### Calculated defect formation energy and density of states near the Fermi level of point defects in crystals that contain copper

We calculated the defect formation energy and density of states near the Fermi level of 9 point defects in crystals that contain copper with r2SCAN, running VASP, and the values are set out in the table below.

\begin{tabular}{lrrrr}
\hline
crystal & crystal structure & defect & defect formation energy (eV) & DOS within 0.4 eV of the Fermi level (states/eV per atom) \\
\hline
Al4CuPt & R-3m & C interstitial, cell of 25 atoms & 2.350 & 0.29 \\
Cu6SnO8 & Fm-3m & Cu interstitial, cell of 31 atoms & 2.009 & 0.47 \\
ScInCu & P6\_3/mmc & Sc interstitial, cell of 37 atoms & 1.414 & 0.62 \\
Al5CuWMo & P4/mmm & W-on-Mo antisite, cell of 32 atoms & 0.585 & 0.13 \\
YCu & CsCl type & Cu vacancy, cell of 31 atoms & 0.565 & 0.66 \\
Cu & fcc & H interstitial, cell of 28 atoms & 0.483 & 0.27 \\
TlCu2Te2 & I4/mmm & Cu interstitial, cell of 26 atoms & 0.377 & 0.34 \\
Ni2Cu7 & P-31m & Ni-on-Cu antisite (next to 6 Cu and 6 Ni), cell of 27 atoms & 0.051 & 0.58 \\
Cu2SiTe3 & Imm2 & Cu-on-Si antisite, cell of 30 atoms & -0.159 & 0.33 \\
\hline
\end{tabular}

In this table, knowing the density of states near the Fermi level of a crystal said little about its defect formation energy. The values of the defect formation energy spanned the range between the Cu-on-Si antisite in Cu2SiTe3, with -0.159 eV, and the C interstitial in Al4CuPt, with 2.350 eV.